Crystals that contain gallium and their calculated estimated Vickers hardness, mean nearest-neighbour distance and elastic constant C13

Here we collect 19 crystals that contain gallium together with their estimated Vickers hardness, mean nearest-neighbour distance and elastic constant C13. Every value was calculated with SevenNet-l3i5, using SevenNet 0.13.0.

| crystal | structure | estimated Vickers hardness (GPa) | mean nearest-neighbour distance (Å) | C13 (GPa) |
|---|---|---|---|---|
| GaIn2Sb3 | P3m1 | 2.07 | 2.7895 | 22.8 |
| AlGaIn2Sb4 | R3m | 2.20 | 2.7543 | 22.4 |
| GaInSb2 | R3m | 2.19 | 2.7505 | 19.6 |
| GaInSb2 | P-4m2 | 2.24 | 2.7482 | 24.4 |
| GaIn3Sb2P2 | R3m | 2.79 | 2.6525 | 25.5 |
| AlGa3In2As6 | P3m1 | 4.11 | 2.5224 | 34.2 |
| AlGa4InAs6 | P3m1 | 4.16 | 2.5129 | 32.5 |
| AlGa4SbAs4 | I-4m2 | 4.14 | 2.5127 | 43.9 |
| Al3GaSb2P2 | P-4m2 | 4.28 | 2.4942 | 45.5 |
| AlGa2As3 | I-4m2 | 4.46 | 2.4884 | 48.0 |
| Ga2InP3 | P6_3mc | 5.21 | 2.4233 | 35.5 |
| Al3Ga2In2P7 | I-4m2 | 5.74 | 2.4166 | 52.5 |
| Al2GaIn2P5 | R3m | 5.45 | 2.4108 | 33.1 |
| AlGa4As4N | I-4m2 | 4.14 | 2.3556 | 54.1 |
| GaIn3As2N2 | R3m | 3.21 | 2.2802 | 52.4 |
| GaInAsN | P3m1 | 3.67 | 2.1638 | 36.9 |
| GaB2As3 | P3m1 | 6.15 | 2.1332 | 59.8 |
| Ga2InN3 | P6_3mc | 10.84 | 1.9927 | 83.4 |
| Al2GaB3N6 | P3m1 | 10.06 | 1.6730 | 106.6 |

Of all the crystals in the table, Ga2InN3 has the highest estimated Vickers hardness, 10.84 GPa, and GaIn2Sb3 the lowest, 2.07 GPa. Crystals with a higher elastic constant C13 mostly have a higher estimated Vickers hardness as well.

GaIn3As2N2 and Al2GaIn2P5 go against this. Although GaIn3As2N2 has the higher elastic constant C13 of the two (52.4 GPa and 33.1 GPa), its estimated Vickers hardness of 3.21 GPa is lower than the 5.45 GPa of Al2GaIn2P5. Splitting the table in two, we find a mean estimated Vickers hardness of 2.84 GPa for the 7 crystals that contain antimony and of 5.60 GPa for the rest.

Whether all of these crystals can be made is not something these calculations reveal. Some exist only on paper.